For 8 vanadium-doped crystals, the distance to the site's neighbours and change in volume per atom were computed at the rev-vdW-DF2 level with VASP 6.6.1. The results are collected in the table.

| crystal | crystal structure | defect | mean distance to neighbours (Å) | change in volume (%) |
|---|---|---|---|---|
| Hf2Se3S | P3m1 | V-doped, cell of 24 atoms | 2.51 | -2.7 |
| TaWTe3Se | P3m1 | V-doped, cell of 24 atoms | 2.62 | -0.5 |
| W2TeSe3 | P3m1 | V-doped, cell of 24 atoms | 2.58 | -0.4 |
| NbMoTe4 | P-6m2 | V-doped, cell of 24 atoms | 2.70 | -0.3 |
| TiPtSe2S2 | P-3m1 | V-doped, cell of 24 atoms | 2.45 | -1.6 |
| HfWTe3S | P3m1 | V-doped, cell of 24 atoms | 2.46 | -2.5 |
| CrInCl2O2 | Pmm2 | V-doped, cell of 24 atoms | 2.06 | 0.3 |
| W3MoTe8 | P-6m2 | V-doped, cell of 36 atoms | 2.69 | -0.3 |

The change in volume per atom and the distance to the site's neighbours do not appear to be related in any clear way here.